### Young's modulus and mean nearest-neighbour distance across crystals that contain calcium

For 7 crystals that contain calcium I calculated the Young's modulus and mean nearest-neighbour distance with BEEF-vdW, using VASP 6.6.1, and collected the results below.

| crystal | Young's modulus (GPa) | mean nearest-neighbour distance (Å) |
|---|---|---|
| CaTe (zinc blende) | 12 | 3.0959 |
| Ca3GeO (Pm-3m) | 111 | 2.5781 |
| Ca6SiGeO2 (Fm-3m) | 114 | 2.5706 |
| Ca6SiGeO2 (P4/mmm) | 114 | 2.5683 |
| Ca3SiO (Pm-3m) | 116 | 2.5635 |
| Ca2NbAlO6 (Fm-3m) | 255 | 2.0747 |
| CaBiAsO6 (P312) | 118 | 1.9765 |

Ca2NbAlO6 has the highest Young's modulus in the table at 255 GPa, and CaTe the lowest at 12 GPa. Crystals with a larger mean nearest-neighbour distance mostly have a lower Young's modulus, though not in every case. Compare Ca2NbAlO6 and CaBiAsO6: Ca2NbAlO6 has a mean nearest-neighbour distance of 2.0747 Å and CaBiAsO6 one of 1.9765 Å, so Ca2NbAlO6 has the larger mean nearest-neighbour distance. Its Young's modulus is higher, though: 255 GPa for Ca2NbAlO6, 118 GPa for CaBiAsO6.